## Results for point defects in crystals that contain indium: change in volume per atom and distance to the site's neighbours

Below are the change in volume per atom and distance to the site's neighbours of 13 point defects in crystals that contain indium. They were calculated, not measured. The method was PBE+D3, and the program was CP2K.

| crystal | crystal structure | defect | change in volume (%) | mean distance to neighbours (Å) |
|---|---|---|---|---|
| InN | Cmc2_1 | O-doped, −2.25% biaxial strain in the (11-20) plane, cell of 32 atoms | 0.51 | 2.23 |
| GaIn2P3 | P3m1 | Zn-doped, cell of 24 atoms | -2.68 | 2.38 |
| Ga2InAs2P | P3m1 | 25% Si | -0.69 | 2.41 |
| GaInS2 | R3m | Zn-doped, cell of 28 atoms | -1.03 | 2.45 |
| InTe | R3m | P-doped, cell of 28 atoms | -2.80 | 2.56 |
| AlGa3In2SbAs5 | Cm | Ge-doped, cell of 36 atoms | -0.64 | 2.57 |
| In2AsP | C222 | Si-doped, +1% biaxial strain in the (110) plane, cell of 32 atoms | -0.47 | 2.58 |
| GaInSbAs | Pmm2 | 25% Cd, −1.5% biaxial strain in the (001) plane | 0.69 | 2.70 |
| Al2In2Sb2AsP | Pmm2 | 25% Sn | 4.00 | 2.78 |
| GaIn2Sb3 | Imm2 | Sn-doped, cell of 30 atoms | 2.00 | 2.88 |
| GaInCu2Se4 | I-4 | Pb-doped, cell of 32 atoms | 5.25 | 2.89 |
| GaIn2As3 | P3m1 | 16.7% Te | 6.43 | 2.92 |
| La3In8Pb | Pmmm | 12.5% Cd | -0.25 | 3.35 |

GaIn2As3 with 16.7% Te has the largest change in volume per atom of the table, 6.43 %. P-doped InTe has the smallest, -2.80 %. The table shows a tendency. A larger change in volume per atom usually comes with a larger distance to the site's neighbours. O-doped InN does not fit this pattern when set beside P-doped InTe. Its change in volume per atom is larger, 0.51 % against -2.80 %. Its distance to the site's neighbours is smaller, 2.23 Å against 2.56 Å. A further counterexample is Al2In2Sb2AsP with 25% Sn compared with La3In8Pb with 12.5% Cd. The change in volume per atom of Al2In2Sb2AsP with 25% Sn is 4.00 %. The change in volume per atom of La3In8Pb with 12.5% Cd is -0.25 %. Even so, the distance to the site's neighbours of Al2In2Sb2AsP with 25% Sn is smaller: 2.78 Å for Al2In2Sb2AsP with 25% Sn against 3.35 Å for La3In8Pb with 12.5% Cd.